**Table of crystals that contain tellurium with formation energies**

What follows is a table of 7 crystals that contain tellurium. The formation energies in it were calculated at the PBE+D3(BJ) level with GPAW. The mean atomic mass column needs no calculation at all, since the formula fixes it.

\begin{tabular}{lrrr}
\hline
crystal & structure & mean atomic mass (u) & formation energy (eV/atom) \\
\hline
ZrTiTeSe3 & P2\_1/m & 83.93 & -1.120 \\
Zr2Te3Se & P-3m1 & 107.37 & -0.881 \\
NbReTe2S2 & P-6m2 & 99.74 & -0.562 \\
ZrSn3Te2Se6 & Pm & 98.03 & -0.506 \\
NbW3Te4Se4 & Pm & 122.56 & -0.374 \\
CdTe & NiAs type & 120.00 & -0.239 \\
Sb6Te8S & C2/m & 118.89 & -0.142 \\
\hline
\end{tabular}

On the whole, formation energy and mean atomic mass rise together here. Where the formation energy is higher, the mean atomic mass is usually higher as well. ZrSn3Te2Se6 and Zr2Te3Se go against the trend. The formation energy is higher for ZrSn3Te2Se6 (−0.506 eV/atom versus −0.881 eV/atom), but the mean atomic mass of ZrSn3Te2Se6 (98.03 u) is lower than that of Zr2Te3Se (107.37 u).

Sb6Te8S and NbW3Te4Se4 are also an exception. The formation energy of Sb6Te8S (−0.142 eV/atom) is higher than that of NbW3Te4Se4 (−0.374 eV/atom), and still the mean atomic mass of Sb6Te8S (118.89 u) is lower than the 122.56 u of NbW3Te4Se4. The mean formation energy is −0.836 eV/atom for the 3 crystals that contain zirconium and −0.329 eV/atom for all the others. Of all the entries, ZrTiTeSe3 has the lowest formation energy (−1.120 eV/atom), while Sb6Te8S has the highest (−0.142 eV/atom).